For 10 crystals that contain lanthanum we computed the Poisson's ratio, volume per atom, Debye temperature and maximum zone-centre phonon frequency without LO shift with MACE-MPA-0 in MACE, and the results are collected in the table.

```
crystal    structure  Poisson's ratio  volume per atom (Å³)  elastic Debye temperature (K)  max. phonon at Γ, no LO shift (cm⁻¹)
La2Cd3Pt3       Amm2             0.35                23.639                            156                                136.71
La2As         I4/mmm             0.26                28.630                            235                                143.07
Li3LaMn2      P6/mmm             0.29                18.904                            256                                470.61
LaEuO3          P3m1             0.34                15.915                            300                                418.17
NaLaRu2O6       Imm2             0.39                12.040                            372                                584.20
LaYCO            R3m             0.27                17.153                            429                                462.04
LaLuSc2O6      P-3m1             0.31                14.187                            445                                660.29
NaLaNb2O6     P4/mmm             0.36                13.255                            448                                565.79
LaNbSi2O8      I-4m2             0.35                12.252                            495                                985.67
La2AlNiO6     P4/mmm             0.26                11.379                            574                                590.78
```

- Most crystals with a higher maximum zone-centre phonon frequency without LO shift also show a higher Debye temperature, but this holds as a tendency rather than a rule.
- An example that breaks the trend is Li3LaMn2, which has a higher maximum zone-centre phonon frequency without LO shift than LaEuO3 (470.61 cm⁻¹ and 418.17 cm⁻¹) but a Debye temperature that is lower (256 K and 300 K).
- The maximum zone-centre phonon frequency without LO shift spans the range from 136.71 cm⁻¹ for La2Cd3Pt3 to 985.67 cm⁻¹ for LaNbSi2O8.
- A similar maximum zone-centre phonon frequency without LO shift does not mean a similar Debye temperature. NaLaRu2O6 and La2AlNiO6 have 584.20 cm⁻¹ and 590.78 cm⁻¹ for the maximum zone-centre phonon frequency without LO shift, but 372 K and 574 K for the Debye temperature.